Below are the band gap on the k-point mesh and maximum atomic spin moment of 7 crystals of space group P-6c2 that contain fluorine. None of these numbers are measured. They come from r2SCAN calculations done in VASP 6.6.1. The atomic positions and cell shapes were taken from a prior PBE+U relaxation. Gaps under 0.1 eV are given as zero.

| crystal | gap on the k-point mesh (eV) | max. spin moment of an atom (μB) |
|---|---|---|
| CsBe3NiF9 | 3.55 | 1.79 |
| NaBe3NiF9 | 3.57 | 1.79 |
| KZn3FeF9 | 0.14 | 3.71 |
| RbZn3FeF9 | 0.14 | 3.71 |
| CsZn3FeF9 | 0.15 | 3.71 |
| NaBe3FeF9 | 1.07 | 3.73 |
| NaZn3FeF9 | 0.00 | 3.74 |

On the whole, the band gap on the k-point mesh goes down as the maximum atomic spin moment goes up: where the maximum atomic spin moment is larger, the band gap on the k-point mesh is usually smaller. The trend does not hold everywhere. NaBe3FeF9 has a larger maximum atomic spin moment than KZn3FeF9 (3.73 μB vs. 3.71 μB), and still its band gap on the k-point mesh (1.07 eV) is larger than that of KZn3FeF9 (0.14 eV). Looking at the band gap on the k-point mesh, the range runs from 0.00 eV for NaZn3FeF9 up to 3.57 eV for NaBe3NiF9. Averaged over the 3 entries that contain beryllium, the band gap on the k-point mesh is 2.73 eV, compared with 0.11 eV for the remaining ones.

Keep in mind that these results say nothing about whether each crystal can be made. Some of them exist only on paper.